# Calculated density and volume per atom of crystals of space group I4mm

The density and volume per atom of 16 crystals of space group I4mm appear in the table that follows. They come from calculations with revPBE, carried out in SIESTA 5.4.2.

| crystal | density (g/cm³) | volume per atom (Å³) |
|---|---|---|
| ZrTiNbN3 | 6.8 | 11.09 |
| ZrHfNbN3 | 9.5 | 11.75 |
| YScAlN3 | 4.6 | 12.20 |
| YScGaN3 | 5.4 | 12.70 |
| YScInN3 | 6.0 | 13.51 |
| SrZnOsO4 | 7.1 | 13.55 |
| SrTaZnO4 | 6.4 | 14.68 |
| CoPdPt2Si2Ge2 | 10.5 | 15.02 |
| LuNiPtSi2 | 9.9 | 16.28 |
| TiWO5 | 4.1 | 18.00 |
| TaNbO5 | 4.3 | 19.37 |
| WSnO5 | 4.6 | 19.67 |
| HfMoO5 | 4.3 | 19.76 |
| ZrWO5 | 4.2 | 20.16 |
| TaNbS5 | 3.0 | 34.78 |
| TaNbSe5 | 3.9 | 41.06 |

Crystals with a larger volume per atom tend, on the whole, to have a lower density. Compare LuNiPtSi2 with YScAlN3: LuNiPtSi2 has the larger volume per atom, 16.28 Å³ as against 12.20 Å³, and yet its density (9.9 g/cm³) is higher than that of YScAlN3 (4.6 g/cm³). The atoms of LuNiPtSi2 are heavier on average than those of YScAlN3, at 96.98 u against 33.81 u. Since density is the mean atomic mass divided by the volume per atom, that is the whole reason LuNiPtSi2 is the denser, even though its volume per atom is larger. Looking down the density column, the values run from 3.0 g/cm³ for TaNbS5 up to 10.5 g/cm³ for CoPdPt2Si2Ge2. Volumes calculated with revPBE tend to be slightly too large, and the densities correspondingly slightly too small.